Crystals of three elements compared by formation energy, electron mean free path at 300 K and phonon-limited resistivity at 300 K

With r2SCAN in the unnamed code, we calculate the formation energy, electron mean free path at 300 K and phonon-limited resistivity at 300 K of 8 crystals of three elements and list them below.

| crystal | structure | formation energy (eV/atom) | electron mean free path at 300 K (nm) | resistivity from phonons at 300 K (μΩ cm) |
|---|---|---|---|---|
| NiPdGe | P4/nmm | -0.439 | 25.21 | 12 |
| TiTaSi4 | F222 | -0.497 | 19.74 | 12 |
| Hf4CN3 | Cmmm | -1.749 | 7.02 | 14 |
| Zr4CN3 | I4/mmm | -1.767 | 7.07 | 15 |
| NbV2C | Cmcm | -0.453 | 8.82 | 16 |
| TiTa2C3 | P-3m1 | -0.883 | 4.82 | 19 |
| TiNb3N4 | Pmm2 | -1.438 | 4.57 | 36 |
| ZrNi6Si4 | P-6m2 | -0.673 | 4.61 | 45 |

Crystals with a longer electron mean free path at 300 K mostly have a lower phonon-limited resistivity at 300 K. Compare NbV2C and Hf4CN3. The electron mean free path at 300 K of NbV2C is longer, 8.82 nm against 7.02 nm, but its phonon-limited resistivity at 300 K is higher: 16 μΩ cm against 14 μΩ cm. If we take the 4 crystals that contain carbon, their electron mean free path at 300 K averages 6.93 nm. The rest average 13.53 nm.